The ionisation energy, minimum direct gap and electron affinity of films that contain lithium

Below, 20 films that contain lithium are compared by their ionisation energy, minimum direct gap and electron affinity, each calculated with r2SCAN as implemented in VASP. Before these calculations, all structures were relaxed with PBEsol.

| crystal | crystal structure | film | ionisation energy (eV) | minimum direct gap (eV) | electron affinity (eV) |
|---|---|---|---|---|---|
| LiAsSe2(110) | C2/m | 5.4 Å | 5.257 | 0.49 | 4.77 |
| LiAgCl2(10-10) | R-3m | 6.5 Å | 6.143 | 1.75 | 4.39 |
| LiInTe2(11-20) | P3m1 | 11.3 Å | 5.613 | 1.33 | 4.29 |
| LiZn2AgP2(110) | – | 8 Å, Ag at the surface | 4.511 | 0.77 | 3.74 |
| LiAlS2(11-20) | R3m | 11.3 Å | 6.230 | 2.97 | 3.56 |
| NaLiS2(010) | C2/m | 11.4 Å | 4.947 | 1.67 | 3.54 |
| Rb2LiRhCl6(10-10) | P-3m1 | 17.9 Å | 5.559 | 2.09 | 3.49 |
| Li9AgO5(311) | – | 14 Å, Ag at the surface | 4.705 | 1.33 | 3.45 |
| LiC(010) | Immm | 7.2 Å | 6.423 | 3.17 | 3.40 |
| Li3P(10-10) | P6_3/mmc | 14.6 Å | 3.884 | 0.58 | 3.33 |
| LiZnP(110) | – | 8 Å, Li at the surface | 4.208 | 1.95 | 2.57 |
| Li3Al3Cl2F10(110) | – | 9 Å, Cl at the surface | 8.548 | 6.07 | 2.48 |
| Li2ZrN2(10-11) | P-3m1 | 10.0 Å | 3.565 | 1.78 | 2.00 |
| Li4PC2N3(110) | Amm2 | 8.0 Å | 5.085 | 3.37 | 1.73 |
| Na3Li2Cl5(001) | – | 14 Å, Li at the surface | 7.506 | 5.92 | 1.69 |
| NaLi9O5(311) | – | 14 Å, Na at the surface | 2.881 | 1.90 | 1.09 |
| LiBr(001) | – | 14 Å, Li at the surface | 6.902 | 5.87 | 1.06 |
| NaLiCl2(110) | P4/mmm | 5.4 Å | 7.280 | 6.28 | 1.00 |
| Li2CO3(001) | C2/c | 5.6 Å | 6.393 | 5.84 | 0.62 |
| Li2CdSiO4(100) | C2/m | 14.4 Å | 2.837 | 2.59 | 0.54 |

Among these crystals, Li3Al3Cl2F10(110) has the highest ionisation energy at 8.548 eV, while Li2CdSiO4(100) has the lowest at 2.837 eV. There is a general trend for the minimum direct gap to be larger where the ionisation energy is higher.

Not every crystal follows this pattern. Compare LiAsSe2(110) and Li2CdSiO4(100), whose ionisation energy values are 5.257 eV and 2.837 eV, respectively. Although the ionisation energy of LiAsSe2(110) is higher, its minimum direct gap (0.49 eV) is smaller than that of Li2CdSiO4(100) (2.59 eV). The tendency fails for LiInTe2(11-20) and LiZnP(110) too. Here LiInTe2(11-20) is the one with the higher ionisation energy, 5.613 eV as opposed to 4.208 eV, while its minimum direct gap is smaller than that of LiZnP(110) (1.33 eV and 1.95 eV). A close match in ionisation energy does not guarantee a similar minimum direct gap. For LiC(010) and Li2CO3(001), the ionisation energy is 6.423 eV and 6.393 eV, while the minimum direct gap is 3.17 eV and 5.84 eV.